We ran PBE+D3(BJ) calculations in CP2K 2026.2 for 10 point defects in crystals that contain gallium, and the table gives their maximum gap near the Fermi level and defect formation energy.

```
crystal	crystal structure	defect	max. gap near the Fermi level (eV)	defect formation energy (eV)
Ga8Se5S3	Cm	Se vacancy (site 1 of 5), cell of 31 atoms	0.33	2.933
Ga3InTeSe3	P1	Se vacancy (site 6 of 6), cell of 31 atoms	0.30	2.039
Ga5SbAs4	Cm	As-on-Ga antisite (site 5 of 5), cell of 30 atoms	0.42	1.625
Ga2TeSe	P-6m2	Se interstitial, cell of 33 atoms	0.39	1.746
Ga3InS4	P3m1	S vacancy (site 3 of 4), cell of 31 atoms	0.51	3.289
Ga4TeSe3	P3m1	Se vacancy (site 3 of 3), cell of 31 atoms	0.22	3.123
Ga2SeS	P-6m2	S-on-Se antisite, cell of 72 atoms	0.92	-0.437
GaIn3TeSe3	P3m1	Se vacancy (site 3 of 3), cell of 31 atoms	0.26	2.377
Ga2In2Se3S	P3m1	S vacancy, cell of 31 atoms	0.52	3.483
GaSBr	Pmmn	Ga vacancy, cell of 23 atoms	0.82	3.524
```

We see no clear relation between the maximum gap near the Fermi level and the defect formation energy here. The defect formation energy ranges from -0.437 eV for the S-on-Se antisite in Ga2SeS up to 3.524 eV for the Ga vacancy in GaSBr.

The defects are neutral, and their energies refer to atoms exchanged with the pure elements.